Density, mean nearest-neighbour distance and Fermi velocity of crystals that contain tin

This table covers 10 crystals that contain tin. The columns give density, mean nearest-neighbour distance and Fermi velocity, calculated with PBEsol using VASP.

```
crystal            density (g/cm³)  mean nearest-neighbour distance (Å)  mean Fermi velocity (×10⁵ m/s)
ZnCo2Sn (P4/mmm)             9.665                               2.5495                            2.71
NiCu2Sn (Heusler)            9.468                               2.5885                            7.56
CoCu2Sn (P4mm)               9.412                               2.5194                            3.91
CdAg2Sn (Heusler)            9.405                               2.9481                           10.94
CuPd2Sn (P-6m2)              9.315                               2.5979                            6.21
AgSn (I4_1/amd)              8.992                               3.0345                           10.52
InCu2Sn (P4/mmm)             8.536                               2.8408                           10.34
TiSnN2 (R-3m)                6.705                               2.2087                            2.92
BaCdSn2 (Amm2)               6.112                               3.0972                            6.02
MgSn (R-3m)                  5.046                               3.0452                           12.88
```

Of all entries, MgSn has the highest Fermi velocity (12.88 ×10⁵ m/s). ZnCo2Sn has the lowest (2.71 ×10⁵ m/s). Sorting by the mean nearest-neighbour distance roughly sorts the crystals by the Fermi velocity as well, in the same direction. BaCdSn2 and CdAg2Sn go against the tendency. The mean nearest-neighbour distance is larger for BaCdSn2, at 3.0972 Å against 2.9481 Å. Its Fermi velocity is still lower, at 6.02 ×10⁵ m/s against 10.94 ×10⁵ m/s.